**A table of ionisation energy, band gap and electron affinity for films with (010) faces that contain selenium**

In this example we consider 9 films with (010) faces that contain selenium. For each of them the ionisation energy, band gap and electron affinity were calculated at the PBE level using VASP, and the results are collected in the following table.

```
crystal,crystal structure,film,ionisation energy (eV),band gap (eV),electron affinity (eV)
CuAgGeSe3(010),Cm,4.1 Å,5.0,0.9,4.1
Ga4Se5S(010),–,"12 Å, S at the surface",5.5,1.3,4.2
CsRbAu2Se2(010),Amm2,3.6 Å,3.8,1.3,2.5
BeCd2Se2S(010),Imm2,12.3 Å,5.4,1.4,4.1
Cs3RbK2Au6Se6(010),–,"11 Å, K at the surface",4.1,1.5,2.6
Zn2Cd3Se3S2(010),Cm,6.2 Å,5.8,1.7,4.1
Cd5Te4Se(010),R3m,4.6 Å,5.5,1.9,3.6
Cd3HgSe2S2(010),Cm,4.3 Å,5.9,2.0,3.9
Sc2Se3(010),Pnma,3.8 Å,6.2,2.1,4.1
```

Of the crystals in the table, Sc2Se3(010) has the highest ionisation energy, 6.2 eV, and CsRbAu2Se2(010) has the lowest, 3.8 eV. The table suggests a connection between ionisation energy and band gap. Crystals with a higher ionisation energy usually show a larger band gap as well. Not every crystal fits this picture. For Ga4Se5S(010) the ionisation energy is 5.5 eV, which is higher than the 4.1 eV of Cs3RbK2Au6Se6(010), but for Cs3RbK2Au6Se6(010) the band gap is 1.5 eV, and that of Ga4Se5S(010), 1.3 eV, is smaller.